## Sheets that contain phosphorus: energy above the bulk, mean nearest-neighbour distance, band gap and layer spacing

The following table contains the energy above the bulk, mean nearest-neighbour distance, band gap and layer spacing of 6 sheets that contain phosphorus. None of the values are measured. They were obtained from calculations with r2SCAN+rVV10 in the unnamed plane-wave code.

| crystal | form | energy above the bulk (J/m²) | mean nearest-neighbour distance (Å) | band gap (eV) | layer spacing (Å) |
|---|---|---|---|---|---|
| AgBiP2Se6 | 3 layers | 0.3 | 2.33 | 1.72 | 6.68 |
| MnPS3 | 2 layers | 0.3 | 2.15 | 0.80 | 6.51 |
| VCrP2Se8 | 2 layers | 0.3 | 2.26 | 0.33 | 6.47 |
| AgBP2S6 | 2 layers | 0.2 | 2.04 | 1.43 | 6.41 |
| WPI | 2 layers | 1.1 | 2.56 | 0.00 | 6.38 |
| BP | 3 layers | 0.3 | 1.85 | 0.40 | 3.69 |

The values of band gap span the interval between WPI, at 0.00 eV, and AgBiP2Se6, at 1.72 eV. As a rule, though not without exceptions, the crystals whose energy above the bulk is higher are those whose band gap is smaller. Not every pair follows this rule. With 0.3 J/m² against 0.2 J/m², AgBiP2Se6 has a higher energy above the bulk than AgBP2S6, but its band gap is larger: 1.72 eV compared with 1.43 eV.